## The band gap, mean nearest-neighbour distance and formation energy of crystals of space group I4_1/a

Here we collect 15 crystals of space group I4_1/a and list their band gap, mean nearest-neighbour distance and formation energy. All values were calculated with PBEsol, using Quantum ESPRESSO 7.5.

\begin{tabular}{lrrr}
\hline
crystal & band gap (eV) & mean nearest-neighbour distance (Å) & formation energy (eV/atom) \\
\hline
NbS2 & 0.0 & 2.36 & -0.96 \\
NbSe2 & 0.0 & 2.48 & -0.66 \\
SrWSe4 & 0.6 & 2.46 & -0.69 \\
ZrHfS4 & 0.9 & 2.49 & -1.42 \\
LiIO4 & 1.6 & 1.86 & -0.72 \\
SrAu2O4 & 1.6 & 2.09 & -1.17 \\
CaAu2O4 & 1.7 & 2.07 & -1.17 \\
Li4NF & 2.2 & 1.92 & -1.26 \\
TiGeO4 & 2.7 & 1.82 & -2.36 \\
YVO4 & 2.8 & 1.82 & -3.09 \\
NaTcO4 & 2.9 & 1.85 & -1.69 \\
BiAsO4 & 2.9 & 1.83 & -1.36 \\
CaWO4 & 4.0 & 1.90 & -2.69 \\
HfSiO4 & 5.0 & 1.73 & -3.23 \\
CaSO4 & 6.1 & 1.64 & -2.27 \\
\hline
\end{tabular}

The mean nearest-neighbour distance runs from 1.64 Å for CaSO4 up to 2.49 Å for ZrHfS4. As a rule, the crystals with a larger band gap have a smaller mean nearest-neighbour distance, though the rule is not strict. The tendency does not hold everywhere. Take CaWO4 and TiGeO4: CaWO4 has the larger band gap, 4.0 eV against 2.7 eV, but its mean nearest-neighbour distance of 1.90 Å is larger than the 1.82 Å of TiGeO4.